The following table holds calculated change in volume per atom, maximum gap near the Fermi level and distance to the site's neighbours for 10 point defects in crystals that contain selenium. The unnamed code was used with r2SCAN+rVV10 for all of them.

\begin{tabular}{lrrrrr}
\hline
crystal & crystal structure & defect & change in volume (\%) & max. gap near the Fermi level (eV) & mean distance to neighbours (Å) \\
\hline
Ge2SnPbSe4 & Pm & 6.25\% Cl, +2.25\% biaxial strain in the (001) plane & -0.9 & 1.015 & 3.0043 \\
Cd5HgSe5S & R3 & Sb-doped, cell of 48 atoms & 0.9 & 0.305 & 2.7853 \\
BaScCuSe3 & Cmcm & 16.7\% Pb & 3.6 & 0.879 & 2.7793 \\
Ge4TeSe2S & Pm & Sb-doped, cell of 32 atoms & -0.8 & 0.417 & 2.7123 \\
CdSe & wurtzite & Ge-doped, cell of 36 atoms & 0.5 & 0.691 & 2.6943 \\
Bi2SeO2 & I4/mmm & Au-doped, cell of 25 atoms & 5.2 & 0.782 & 2.5528 \\
WMoSe2S2 & P-6m2 & As-doped, cell of 24 atoms & -0.2 & 0.677 & 2.5328 \\
WSe2 & P6\_3/mmc & As-doped, cell of 24 atoms & -0.8 & 0.872 & 2.5173 \\
Se & P3\_121 & 3.7\% Cu & -3.7 & 0.323 & 2.4174 \\
GeSe & Pnma & Cu-doped, cell of 32 atoms & -0.2 & 1.009 & 2.3178 \\
\hline
\end{tabular}

In this table the change in volume per atom and the distance to the site's neighbours show no clear relation. No crystal in the table has a change in volume per atom above that of Au-doped Bi2SeO2, which is 5.2 %. No crystal has one below that of Se with 3.7% Cu, which is -3.7 %.